Calculated band gaps of crystals of three elements

This table contains 10 crystals of three elements. Their band gaps were computed in GPAW 26.7.0 with PBE0@PBE. All calculations were performed on structures previously relaxed with PBE. It should be kept in mind that the mean atomic mass is given by the formula alone.

| crystal | structure | mean atomic mass (u) | band gap (eV) |
|---|---|---|---|
| LiSbO2 | R-3m | 40.17 | 2.1 |
| ZnCdO2 | Pmn2_1 | 52.45 | 2.2 |
| Zn2CdO3 | Imm2 | 48.53 | 2.4 |
| Al3As2P | Imm2 | 43.63 | 2.8 |
| AlBi3O6 | R3 | 74.99 | 4.2 |
| ZnGa2O4 | spinel | 38.40 | 4.7 |
| Rb5ICl4 | P4/mmm | 69.60 | 5.6 |
| MgSiN2 | R-3m | 20.10 | 6.3 |
| La5YO9 | P3m1 | 61.83 | 6.6 |
| NaYO2 | R-3m | 35.97 | 6.6 |

No consistent trend of the mean atomic mass with the band gap could be identified in the table. The mean band gap is 3.1 eV for the 3 crystals that contain zinc and 4.9 eV for all others.